**Band gap and effective electron mass in a set of crystals that contain lithium**

The table gives calculated band gap and effective electron mass for 12 crystals that contain lithium. The calculations were done in VASP at the AM05 level. All crystal structures come from an earlier relaxation with r2SCAN. The mean atomic mass in the table is not a calculated result, since it follows directly from the formula.

```
crystal         structure  mean atomic mass (u)  band gap (eV)  electron mass (mₑ)
Sr2Li2SeSF2          P4mm                    42           3.28                0.51
KLiNb2O6              R3m                    33           2.54                0.83
Li3SbS4             I-43m                    34           1.89                1.04
KNaLi6Pb2O8            P1                    36           1.63                0.44
LiScAg2Cl6          Fm-3m                    48           1.59                0.35
NaLi3PbO4             P-1                    35           1.58                0.38
NaLiTa2Se6           Amm2                    87           0.96                0.78
LiCu7O4              C2/m                    43           0.87                2.17
NaLiTaNbSe6            Cm                    78           0.80                0.76
NaLiTaNbSe6          Amm2                    78           0.78                0.90
NaLiNb2Se6           Amm2                    69           0.70                0.70
NaLi2Lu3Rh3Sb3       Imm2                   103           0.39                0.57
```

The band gap ranges from 0.39 eV for NaLi2Lu3Rh3Sb3 up to 3.28 eV for Sr2Li2SeSF2. When we compare the band gap with the mean atomic mass, we see that a larger band gap usually comes with a lower mean atomic mass. NaLiTa2Se6 and NaLiNb2Se6 depart from this pattern. The band gap is larger for NaLiTa2Se6 (0.96 eV) than for NaLiNb2Se6 (0.70 eV), yet the mean atomic mass of NaLiTa2Se6, at 87 u, is higher than the 69 u found for NaLiNb2Se6.

With AM05, calculated band gaps tend to come out smaller than the measured values.